### Chlorine-doped crystals compared by change in volume per atom and distance to the site's neighbours

The following table gives calculated change in volume per atom and distance to the site's neighbours for 13 chlorine-doped crystals. The calculations used PBE and were carried out in VASP 6.6.1.

```
crystal   crystal structure                      defect  change in volume (%)  mean distance to neighbours (Å)
LaYTa2O8                 P2  Cl-doped, cell of 24 atoms                  5.14                            2.419
ZnGaTlO4                R3m  Cl-doped, cell of 28 atoms                  4.93                            2.324
MgO               rock salt  Cl-doped, cell of 54 atoms                  4.56                            2.371
Al6C3N2                R-3m  Cl-doped, cell of 33 atoms                  4.05                            2.486
Ti4C3N                 R-3m  Cl-doped, cell of 32 atoms                  3.78                            2.385
CuBiSeO              P4/nmm  Cl-doped, cell of 32 atoms                  3.65                            3.213
HfTaC2                 R-3m  Cl-doped, cell of 28 atoms                  3.44                            2.534
CrCuS2                  R3m  Cl-doped, cell of 28 atoms                  1.38                            2.819
MgCd2Se3               P3m1  Cl-doped, cell of 36 atoms                  1.29                            2.851
Cu3Se2              P-42_1m  Cl-doped, cell of 30 atoms                  0.71                            2.650
ZnGeSeC                 R3m  Cl-doped, cell of 28 atoms                  0.48                            2.528
Te                   P3_121  Cl-doped, cell of 27 atoms                 -0.81                            2.922
ZrTe              NiAs type  Cl-doped, cell of 36 atoms                 -1.06                            2.875
```

The largest distance to the site's neighbours in the table belongs to Cl-doped CuBiSeO, and the smallest distance to the site's neighbours belongs to Cl-doped ZnGaTlO4. Sorting by distance to the site's neighbours and by change in volume per atom gives broadly opposite orders, since crystals with a larger distance to the site's neighbours tend to have a smaller change in volume per atom. Cl-doped CuBiSeO and Cl-doped ZnGeSeC go against this tendency. The distance to the site's neighbours of Cl-doped CuBiSeO (3.213 Å) is larger than that of Cl-doped ZnGeSeC (2.528 Å), yet its change in volume per atom (3.65 %) is larger than the change in volume per atom of Cl-doped ZnGeSeC (0.48 %).